Calculations with HSE06 in VASP give the Debye temperature and bulk modulus listed below for 10 crystals that contain oxygen.

| crystal | elastic Debye temperature (K) | bulk modulus (GPa) |
|---|---|---|
| Hf2SiGeO8 (I-4m2) | 569.9 | 233 |
| ZrSiO4 (I4_1/amd) | 721.6 | 229 |
| Zr2SiGeO8 (I-4m2) | 656.2 | 221 |
| Mg2Al3GaO8 (R-3m) | 784.1 | 199 |
| Be4SO3 (P-43m) | 1059.3 | 174 |
| Ba2HfTiO6 (P4mm) | 520.7 | 156 |
| Sr2LuFeO6 (Fm-3m) | 498.2 | 154 |
| Y2O3 (P-3m1) | 420.4 | 152 |
| Sr2YFeO6 (Fm-3m) | 519.2 | 151 |
| YBiO3 (P3m1) | 317.3 | 122 |

As a general tendency, the bulk modulus is higher where the Debye temperature is higher. An exception is found in Be4SO3 and Hf2SiGeO8: although the Debye temperature of Be4SO3 is higher (1059.3 K against 569.9 K), its bulk modulus is lower than that of Hf2SiGeO8 (174 GPa against 233 GPa).

It should be borne in mind that such calculations do not establish whether every one of these crystals can be made. Some are known only on paper.